Results for films with (11-20) faces: calculated band gap, electron affinity and ionisation energy

The table below lists the band gap, electron affinity and ionisation energy of 10 films with (11-20) faces, calculated with LDA in CP2K. The calculations were performed on structures that had been relaxed with PBEsol beforehand.

```
crystal,crystal structure,film,band gap (eV),electron affinity (eV),ionisation energy (eV)
AlInP2(11-20),P3m1,6.0 Å,1.074,4.7,5.76
Ga4InAs5(11-20),R3m,8.1 Å,0.963,4.0,5.01
ScAlIn2As4(11-20),P3m1,10.6 Å,1.114,4.0,5.10
Al3AsP2(11-20),P3m1,3.9 Å,2.109,3.9,6.05
GaInP2(11-20),R3m,4.0 Å,1.758,3.9,5.69
Ga2In3As2P3(11-20),R3m,4.1 Å,1.628,3.8,5.48
Zn2HgTe3(11-20),P3m1,6.6 Å,1.474,3.8,5.26
MgO(11-20),wurtzite,5.0 Å,2.507,3.0,5.50
NaSnN(11-20),P6_3mc,6.6 Å,0.780,2.8,3.56
YScO3(11-20),R3c,8.3 Å,3.527,2.8,6.28
```

For most pairs of crystals in the table, the one with the higher ionisation energy also has the larger band gap. AlInP2(11-20) and Ga2In3As2P3(11-20) go against this tendency. AlInP2(11-20) has the higher ionisation energy of the two (5.76 eV against 5.48 eV). Yet its band gap is smaller: 1.074 eV against 1.628 eV.